The table lists the net spin moment per atom, degree of spin polarisation near the Fermi level and density of states near the Fermi level of 16 crystals of two elements, as calculated with PBE in FLEUR. All structures had previously been relaxed using PBEsol. Unlike the other columns, the mean atomic mass follows from the formula alone.

<table>
<tr><th>crystal</th><th>structure</th><th>net moment per atom (μB)</th><th>degree of spin polarisation (%)</th><th>mean atomic mass (u)</th><th>DOS within 0.2 eV of the Fermi level (states/eV per atom)</th></tr>
<tr><td>CrSb2</td><td>Pnnm</td><td>0.67</td><td>93.6</td><td>98.5</td><td>0.538</td></tr>
<tr><td>MnAs</td><td>Pnma</td><td>0.81</td><td>40.7</td><td>64.9</td><td>0.548</td></tr>
<tr><td>GaFe3</td><td>P6_3/mmc</td><td>1.58</td><td>5.3</td><td>59.3</td><td>0.697</td></tr>
<tr><td>CoSi</td><td>Pmmn</td><td>0.16</td><td>13.0</td><td>43.5</td><td>0.709</td></tr>
<tr><td>ScFe2</td><td>cubic Laves</td><td>0.86</td><td>21.6</td><td>52.2</td><td>0.722</td></tr>
<tr><td>Co3W</td><td>P6_3/mmc</td><td>0.18</td><td>8.1</td><td>90.2</td><td>0.735</td></tr>
<tr><td>Mn3Se2</td><td>P4mm</td><td>1.18</td><td>27.3</td><td>64.6</td><td>0.737</td></tr>
<tr><td>FePd3</td><td>P4/mmm</td><td>0.98</td><td>40.2</td><td>93.8</td><td>0.753</td></tr>
<tr><td>GdGa</td><td>R-3m</td><td>3.58</td><td>25.7</td><td>113.5</td><td>0.786</td></tr>
<tr><td>Fe7Co</td><td>Cmmm</td><td>2.20</td><td>33.0</td><td>56.2</td><td>0.880</td></tr>
<tr><td>Co5Cu3</td><td>Fmm2</td><td>1.01</td><td>66.2</td><td>60.7</td><td>0.933</td></tr>
<tr><td>YFe2</td><td>cubic Laves</td><td>0.98</td><td>1.1</td><td>66.9</td><td>0.956</td></tr>
<tr><td>Fe2P</td><td>P-62m</td><td>0.94</td><td>46.2</td><td>47.6</td><td>0.996</td></tr>
<tr><td>TiAu</td><td>WC type</td><td>0.33</td><td>4.9</td><td>122.4</td><td>1.056</td></tr>
<tr><td>Ti3Ga</td><td>Fm-3m</td><td>0.37</td><td>4.0</td><td>53.3</td><td>1.162</td></tr>
<tr><td>CoAu</td><td>R-3m</td><td>0.88</td><td>76.5</td><td>128.0</td><td>1.217</td></tr>
</table>

The net spin moment per atom and the degree of spin polarisation near the Fermi level do not appear to be related in any clear way here. Among the listed crystals, 3 contain gallium. Their mean degree of spin polarisation near the Fermi level is 11.7 %, compared with 36.3 % for the rest.